The mean nearest-neighbour distance and Fermi velocity reported here for 11 crystals with the zinc-blende structure are calculated values. I obtained them with LDA, as implemented in VASP 6.6.1, and list them in the table. The mean atomic mass column requires no calculation, as it is determined by the formula of each crystal.

| crystal | mean nearest-neighbour distance (Å) | mean atomic mass (u) | mean Fermi velocity (×10⁵ m/s) |
|---|---|---|---|
| GaSi | 2.40 | 48.9 | 7.8 |
| CeTe | 3.03 | 133.9 | 0.4 |
| FeAs | 2.22 | 65.4 | 3.5 |
| PtS | 2.30 | 113.6 | 6.2 |
| NiO | 1.88 | 37.3 | 3.0 |
| LuSe | 2.64 | 127.0 | 6.0 |
| ZrN | 2.12 | 52.6 | 6.6 |
| VN | 1.89 | 32.5 | 2.5 |
| CoGe | 2.23 | 65.8 | 5.3 |
| HfN | 2.09 | 96.2 | 7.5 |
| CuO | 1.91 | 39.8 | 2.9 |

At 7.8 ×10⁵ m/s, the Fermi velocity of GaSi is the highest in the table. The lowest Fermi velocity, 0.4 ×10⁵ m/s, belongs to CeTe. The Fermi velocity and the mean nearest-neighbour distance show no consistent relation across these crystals.